Calculated layer spacing, band gap and effective hole mass of sheets that contain germanium

Here we collect the layer spacing, band gap and effective hole mass of 6 sheets that contain germanium. The values come from calculations with r2SCAN+D3(BJ), run in VASP.

<table>
<tr><th>crystal</th><th>layer spacing (Å)</th><th>band gap (eV)</th><th>hole mass (mₑ)</th></tr>
<tr><td>Ge3Sb2O9</td><td>4.77</td><td>3.910</td><td>1.959</td></tr>
<tr><td>GeAsSe</td><td>6.00</td><td>2.096</td><td>1.243</td></tr>
<tr><td>GeP</td><td>6.66</td><td>1.299</td><td>0.947</td></tr>
<tr><td>GeAs</td><td>6.80</td><td>1.234</td><td>0.667</td></tr>
<tr><td>GeSn3S8</td><td>5.97</td><td>1.501</td><td>0.420</td></tr>
<tr><td>CrGeTe3</td><td>6.95</td><td>0.616</td><td>0.238</td></tr>
</table>

Of all crystals here, Ge3Sb2O9 has the largest effective hole mass, with 1.959 mₑ. At the other end is CrGeTe3, with 0.238 mₑ. In most cases, a larger band gap comes with a larger effective hole mass. GeSn3S8 and GeP go against this trend. GeSn3S8 has the larger band gap of the two, 1.501 eV against 1.299 eV. Yet its effective hole mass is smaller: 0.420 mₑ against 0.947 mₑ.